The shear modulus and transverse speed of sound in the following table were computed in SevenNet 0.13.0 with SevenNet-l3i5, for 10 crystals that contain nickel.

\begin{tabular}{lrr}
\hline
crystal & shear modulus (GPa) & transverse speed of sound (km/s) \\
\hline
NiPd2RuSi4 (Pm) & 44.61 & 2.498 \\
Ni2PdPtGe4 (Pm) & 35.46 & 1.909 \\
Ni2AgSn2 (P3m1) & 27.86 & 1.776 \\
HfNiIrSi2 (Cccm) & 52.83 & 2.195 \\
Al12Ni2Rh6Ir3Ru (Fmm2) & 52.24 & 2.414 \\
Co2NiIrSi8 (R3m) & 24.79 & 2.023 \\
Ni2Pd (CdI2 type) & 64.22 & 2.563 \\
Mn2Ni9Pt (Cmmm) & 69.47 & 2.623 \\
Ni4Ru5 (I4/mmm) & 74.12 & 2.614 \\
CoNiW2Si2 (R-3m) & 30.81 & 1.735 \\
\hline
\end{tabular}

The lowest transverse speed of sound belongs to CoNiW2Si2, at 1.735 km/s. The highest belongs to Mn2Ni9Pt, at 2.623 km/s. Looking down the columns, the crystals with the higher shear modulus usually also have the higher transverse speed of sound.

Compare HfNiIrSi2 and NiPd2RuSi4: the shear modulus is higher for HfNiIrSi2 (52.83 GPa, against 44.61 GPa), but the transverse speed of sound is lower (2.195 km/s, against 2.498 km/s). A further case is CoNiW2Si2 compared with Co2NiIrSi8. Their shear modulus values are 30.81 GPa and 24.79 GPa, so the higher shear modulus belongs to CoNiW2Si2, while their transverse speed of sound values are 1.735 km/s and 2.023 km/s, which means the transverse speed of sound of CoNiW2Si2 is lower. Taking the 3 crystals that contain ruthenium on their own, their transverse speed of sound averages 2.509 km/s, against 2.118 km/s for the rest.